The table below gives the gap between filled and empty levels and maximum shift of a host atom of 10 point defects in crystals that contain lead, all calculated with PBE in CP2K.

```
crystal     crystal structure                                                                       defect  gap between filled and empty levels (eV)  max. shift of a host atom (Å)
BaPbF6                   R-3m  Pb interstitial, +1.6% biaxial strain in the (0001) plane, cell of 25 atoms                                       2.2                          2.557
ZrTiPb2O6                Pmm2                                                 Pb vacancy, cell of 29 atoms                                       1.0                          0.789
ZrTi2Pb3O9               Pmm2                                   Pb vacancy (site 2 of 2), cell of 29 atoms                                       0.9                          0.582
HfTiPb2O6                Pmm2                          O vacancy (next to 1 Hf and 1 Ti), cell of 39 atoms                                       0.7                          0.231
Pb3TeSeS                 P3m1                                           S-on-Se antisite, cell of 24 atoms                                       0.6                          0.070
Pb4TeSeS2                 R3m   S-on-Se antisite, −2% biaxial strain in the (0001) plane, cell of 32 atoms                                       0.1                          0.105
Au2Pb             cubic Laves                                                 Au vacancy, cell of 23 atoms                                       0.0                          0.073
PbS                 rock salt                                                 Pb vacancy, cell of 31 atoms                                       0.0                          0.081
Sn4PbTe5               I4/mmm                                   Sn vacancy (site 2 of 2), cell of 29 atoms                                       0.0                          0.214
Li4PbSe2I2             P4/mmm                             Pb-on-I antisite (4-fold site), cell of 36 atoms                                       0.0                          0.154
```

There is a general tendency for the gap between filled and empty levels to be larger in crystals with a larger maximum shift of a host atom. One exception is the Sn vacancy in Sn4PbTe5: its maximum shift of a host atom of 0.214 Å is larger than the 0.070 Å of the S-on-Se antisite in Pb3TeSeS, but its gap between filled and empty levels, 0.0 eV, is smaller than that of the S-on-Se antisite in Pb3TeSeS, 0.6 eV.